For 19 crystals that contain oxygen, the band gap and formation energy were calculated with PBE, using Quantum ESPRESSO 7.5, and are given below. The mean atomic mass was taken from the formula and was not calculated.

```
crystal               structure  band gap (eV)  mean atomic mass (u)  formation energy (eV/atom)
Ba4Zr2Hf2S11O            I4/mmm            0.7                    73                       -1.95
LaScO3                     P3m1            3.5                    46                       -3.31
TiIn2MoO6                P4/mmm            0.0                    47                       -1.78
ZrTiO4                     C2/m            2.7                    34                       -3.23
CuSnO3                     C2/m            0.0                    46                       -1.07
ZrHfTiSiO8                 Pmm2            3.0                    39                       -3.04
MnFeSb2O6                    Cm            0.0                    45                       -1.27
CaPt3PbO8                   R3m            0.4                    74                       -1.04
LiNbSO                     Imm2            0.0                    37                       -1.60
Sr2CaZr2O7                 I4mm            3.2                    42                       -3.16
SrFeSiO2                 P4/mmm            0.0                    41                       -0.66
HfAl2CdO6                 P-3m1            1.8                    44                       -2.57
LaYAl2O6                   Imm2            4.2                    38                       -3.27
CdSeO4                   Pmn2_1            2.0                    43                       -0.84
Zn3AlGaO6                   R3m            1.2                    35                       -1.83
TiSnO4                   I4_1md            1.7                    38                       -2.28
La2LuScO6                    Cm            3.4                    59                       -3.44
LiNbO3         cubic perovskite            1.7                    30                       -2.40
FePbO2                   P4/mmm            0.0                    74                       -0.94
```

The 3 crystals that contain lanthanum had a mean band gap of 3.7 eV, the others one of 1.1 eV. Where the band gap was larger, the formation energy was usually lower. The tendency did not hold for CdSeO4 and TiIn2MoO6. CdSeO4 had a band gap of 2.0 eV and a formation energy of -0.84 eV/atom, while TiIn2MoO6 had 0.0 eV and -1.78 eV/atom, so the larger band gap came with the higher formation energy. The values for CaPt3PbO8 and LiNbSO did not follow the tendency either. The band gap was 0.4 eV for CaPt3PbO8 and 0.0 eV for LiNbSO, so it was larger for CaPt3PbO8, and yet the formation energy of CaPt3PbO8, at -1.04 eV/atom, was higher than the -1.60 eV/atom of LiNbSO.